Calculations with PBEsol in GPAW give the formation energy and band gap of the 16 crystals of space group R3 listed here.

| crystal | formation energy (eV/atom) | band gap (eV) |
|---|---|---|
| Ru8Si7Ge | −0.631 | 0.2 |
| Ni3SeS | −0.381 | 0.0 |
| ScAlGa2O6 | −2.606 | 3.8 |
| In2CdGeO6 | −1.557 | 1.0 |
| ScGa3O6 | −2.326 | 3.2 |
| Pd4Si3Ge | −0.431 | 0.0 |
| Co3IrSi3Ge | −0.566 | 0.0 |
| NbMn2RuO6 | −1.626 | 0.0 |
| LaAl2BiO6 | −2.759 | 3.1 |
| Na2BiSbO6 | −1.388 | 0.8 |
| Al3BiO6 | −2.484 | 2.6 |
| Cd2GePbO6 | −1.214 | 0.0 |
| MnCo3Ge3Pb | 0.014 | 0.0 |
| Ti2MnPbO6 | −2.306 | 1.2 |
| NiPbBi2O6 | −0.999 | 0.4 |
| LuScAlInO6 | −2.903 | 3.5 |

A similar formation energy does not guarantee a similar band gap. ScGa3O6 (−2.326 eV/atom) and Ti2MnPbO6 (−2.306 eV/atom) are close in formation energy, yet their band gap is 3.2 eV and 1.2 eV. As a rule, a higher formation energy goes with a smaller band gap, though the pattern is not strict. The trend does not hold everywhere. Compared with NbMn2RuO6, NiPbBi2O6 has a higher formation energy (−0.999 eV/atom against −1.626 eV/atom), but its band gap is larger (0.4 eV against 0.0 eV).